**Table of effective electron mass, formation energy, volume per atom and band gap for crystals that contain magnesium**

The following table covers 7 crystals that contain magnesium. The effective electron mass, formation energy, volume per atom and band gap given there were calculated in SIESTA with LDA.

| crystal | structure | electron mass (mₑ) | formation energy (eV/atom) | volume per atom (Å³) | band gap (eV) |
|---|---|---|---|---|---|
| Mg2CdHg2Te5 | I-4m2 | 0.063 | -0.4164 | 33.630 | 0.6 |
| MgTiGaIr | F-43m | 0.843 | -0.5994 | 14.442 | 1.0 |
| Mg5TeSe2S2 | Imm2 | 0.191 | -1.2691 | 25.701 | 1.8 |
| Mg4AsCl5 | P-62m | 0.294 | -1.7168 | 23.860 | 2.7 |
| MgZnW2O8 | P2 | 1.611 | -2.7116 | 10.595 | 3.1 |
| MgZnSi2O6 | Cm | 0.399 | -2.8470 | 9.773 | 3.8 |
| MgZrO3 | P4mm | 0.407 | -3.1829 | 13.481 | 2.1 |

There is a general tendency for the volume per atom to be smaller where the band gap is larger. For Mg5TeSe2S2 and MgTiGaIr the tendency is reversed. The band gap is 1.8 eV for Mg5TeSe2S2 and 1.0 eV for MgTiGaIr, while the volume per atom is 25.701 Å³ and 14.442 Å³, so that the volume per atom of Mg5TeSe2S2 is larger despite its larger band gap. The volume per atom is largest for Mg2CdHg2Te5 and smallest for MgZnSi2O6, at 33.630 Å³ and 9.773 Å³.

Band gaps calculated with LDA are usually smaller than measured ones.